Calculated Poisson's ratio, shear modulus and mean nearest-neighbour distance for crystals of space group I4/mmm

Here are 9 crystals of space group I4/mmm with their Poisson's ratio, shear modulus and mean nearest-neighbour distance. The values come from EAM calculations run in LAMMPS. No calculation is behind the mean atomic mass. It is read off the formula.

| crystal | Poisson's ratio | shear modulus (GPa) | mean nearest-neighbour distance (Å) | mean atomic mass (u) |
|---|---|---|---|---|
| Fe2CoNi | 0.3538 | 45 | 2.514 | 57.3 |
| Pd3Pt5 | 0.3920 | 65 | 2.753 | 161.8 |
| Ta8W | 0.3372 | 74 | 2.831 | 181.3 |
| Fe2CoPd | 0.3655 | 47 | 2.604 | 69.3 |
| Au | 0.4323 | 22 | 2.814 | 197.0 |
| Fe2CoPt | 0.3870 | 43 | 2.562 | 91.4 |
| Cu4Ag5 | 0.3644 | 35 | 2.670 | 88.2 |
| WMo2 | 0.3069 | 133 | 2.734 | 125.2 |
| CoNi2Pd | 0.3423 | 57 | 2.575 | 70.7 |

- The shear modulus runs from 22 GPa for Au up to 133 GPa for WMo2.
- There is a rough inverse trend. A higher Poisson's ratio usually comes with a lower shear modulus.
- This does not hold for Pd3Pt5 and Fe2CoNi, though: the Poisson's ratio of Pd3Pt5 is higher (0.3920 compared with 0.3538), yet its shear modulus is higher than that of Fe2CoNi (65 GPa compared with 45 GPa).
- Going down the group in Fe2CoNi 45 GPa, Fe2CoPd 47 GPa, Fe2CoPt 43 GPa, the shear modulus doesn't move in one direction all the way.